The table below lists the surface energy and mean nearest-neighbour distance of 10 films with (11-20) faces that contain tellurium, all calculated with SevenNet-0 in SevenNet.

```
crystal	crystal structure	film	surface energy (J/m²)	mean nearest-neighbour distance (Å)
SrCaTeS(11-20)	R3m	6.6 Å	0.614	2.9093
MgZnTe2(11-20)	R3m	6.6 Å	0.285	2.6776
MgCdTeS(11-20)	P3m1	6.5 Å	0.260	2.5171
MgCd3Te2Se2(11-20)	P3m1	11.3 Å	0.186	2.6890
MgCd2Te3(11-20)	P3m1	4.6 Å	0.166	2.7706
ZnCd4Te4Se(11-20)	R3m	8.9 Å	0.161	2.7096
Sn2TeSe(11-20)	R-3m	4.3 Å	0.124	2.8327
CdPbTeSe(11-20)	R3m	4.4 Å	0.086	2.7448
AlAuTe2(11-20)	R3m	4.5 Å	0.038	2.5750
LiScTe2(11-20)	R3m	9.2 Å	0.034	2.7959
```

The mean nearest-neighbour distance is largest for SrCaTeS(11-20) (2.9093 Å) and smallest for MgCdTeS(11-20) (2.5171 Å). No obvious pattern links the surface energy of these crystals to their mean nearest-neighbour distance.